# Crystals that contain nitrogen, volume per atom and formation energy

The volume per atom and formation energy in this table come from PBEsol calculations in the unnamed code and cover 10 crystals that contain nitrogen.

| crystal | structure | volume per atom (Å³) | formation energy (eV/atom) |
|---|---|---|---|
| Al2In2As3N | Amm2 | 21.6 | -0.234 |
| Al3AsN2 | P3m1 | 13.6 | -0.755 |
| ScGa2InN4 | P3m1 | 13.1 | -0.652 |
| Y2Sc2GaIn2N7 | Imm2 | 12.3 | -1.007 |
| Al2GaInN4 | Aem2 | 11.8 | -0.832 |
| ZrHf2TiN4 | I4/mmm | 11.1 | -1.875 |
| ZrHf2Ti2N5 | C2/m | 10.7 | -1.872 |
| Hf2Ti2NbC2N3 | Imm2 | 10.7 | -1.446 |
| TaMo2CN2 | P3m1 | 10.3 | -0.641 |
| RuMoN2 | P3m1 | 9.9 | -0.013 |

In this set, formation energy and volume per atom do not seem to be related in any clear way. The 3 crystals that contain aluminium have a mean volume per atom of 15.7 Å³. The others average 11.2 Å³.